### Crystals of space group P4/mmm that contain oxygen and their effective electron mass and band gap

This table lists effective electron mass and band gap for 6 crystals of space group P4/mmm that contain oxygen, all calculated with PBEsol in the unnamed plane-wave code.

\begin{tabular}{lrr}
\hline
crystal & electron mass (mₑ) & band gap (eV) \\
\hline
Ba4Zr3TiO12 & 0.70 & 1.9 \\
Ba2Ti3PbO9 & 0.61 & 1.9 \\
BaSrTi2O6 & 0.56 & 1.8 \\
K3Ta2NbO9 & 0.40 & 1.6 \\
HfGe2SnO6 & 0.28 & 1.4 \\
Ba2Sn3PbO9 & 0.21 & 1.1 \\
\hline
\end{tabular}

Roughly speaking, crystals with a larger band gap tend to have a larger effective electron mass too. Of the crystals listed, 3 contain titanium. Their band gap averages 1.9 eV, against 1.4 eV for the remaining ones.

The calculations say nothing about whether each of these crystals can be made, and some of them exist only on paper.